The data set contains 9 films with (001) faces that contain platinum. For each, the density of states near the Fermi level, work function and mean nearest-neighbour distance were calculated with PBE, using the unnamed plane-wave code.

\begin{tabular}{lrrrrr}
\hline
crystal & crystal structure & film & DOS within 0.2 eV of the Fermi level (states/eV per atom) & work function (eV) & mean nearest-neighbour distance (Å) \\
\hline
Ni3Pt(001) & C2/m & 8.5 Å & 1.69 & 5.2 & 2.527 \\
Ni3Pt2(001) & C2/m & 12.6 Å & 1.52 & 4.8 & 2.534 \\
PtRu2(001) & Immm & 16.5 Å & 1.34 & 4.4 & 2.654 \\
TiPt8(001) & I4/mmm & 7.9 Å & 1.03 & 5.2 & 2.684 \\
GaPt(001) & P2\_13 & 9.9 Å & 0.36 & 4.6 & 2.574 \\
PtSi(001) & Pnma & 12.0 Å & 0.33 & 4.7 & 2.420 \\
Al6Cu4Ag2Pt3(001) & – & 13 Å, Ag at the surface & 0.32 & 3.7 & 2.562 \\
Al6Ni2Cu4Pt3(001) & – & 13 Å, Ni at the surface & 0.32 & 4.2 & 2.475 \\
Al2Cu2Pt(001) & – & 13 Å, Cu at the surface & 0.29 & 3.8 & 2.511 \\
\hline
\end{tabular}

Across the table, the work function mostly rises with the density of states near the Fermi level, though not in every case. One case that departs from this is PtRu2(001), whose density of states near the Fermi level of 1.34 states/eV per atom exceeds the 0.33 states/eV per atom of PtSi(001), while its work function of 4.4 eV is smaller than the 4.7 eV of PtSi(001).